Summary of bulk modulus, Young's modulus and minimum optical phonon frequency across crystals that contain phosphorus

The table below gives the bulk modulus, Young's modulus and minimum optical phonon frequency of 15 crystals that contain phosphorus, all calculated with PET-OMat-S in UPET 0.3.1.

| crystal | structure | bulk modulus (GPa) | Young's modulus (GPa) | min. optical phonon at Γ (cm⁻¹) |
|---|---|---|---|---|
| GaIn4Bi2P3 | Imm2 | 44 | 48.4 | 11.71 |
| CdPbP2 | I-42d | 48 | 55.2 | 44.32 |
| LiAlSn2P4 | I-4 | 53 | 75.5 | 86.84 |
| Ga4SbAs2P | Pm | 57 | 90.4 | 47.70 |
| Ga3In4AsP6 | Cm | 63 | 90.7 | 57.30 |
| AlGa2In3P6 | P3m1 | 67 | 94.5 | 38.07 |
| Al4SbAsP2 | Cm | 68 | 98.0 | 61.89 |
| Al5As3P2 | R3m | 73 | 106.8 | 54.77 |
| Al5InP6 | Cm | 78 | 110.2 | 60.24 |
| Al3Ga3P2N4 | Cm | 133 | 204.7 | 136.89 |
| Ti2V2Si4As3P | I4mm | 140 | 234.4 | 120.30 |
| Ti4NiP | P4/mcc | 142 | 146.1 | 137.59 |
| FeNiP4 | P2/m | 152 | 244.4 | 190.70 |
| GaB3P2N2 | P3m1 | 174 | 294.1 | 135.70 |
| HfMnP | P4/nmm | 194 | 295.2 | 112.62 |

If you compare two crystals, the one with the higher bulk modulus usually has the higher minimum optical phonon frequency as well. Take Al5As3P2 and LiAlSn2P4, which do not fit: the bulk modulus of Al5As3P2 is higher (73 GPa, against 53 GPa for LiAlSn2P4), whilst its minimum optical phonon frequency is lower (54.77 cm⁻¹, against 86.84 cm⁻¹). Of all the crystals here, FeNiP4 has the highest minimum optical phonon frequency (190.70 cm⁻¹) and GaIn4Bi2P3 the lowest (11.71 cm⁻¹). The calculations don't establish that all of these crystals can be made. Some are purely hypothetical.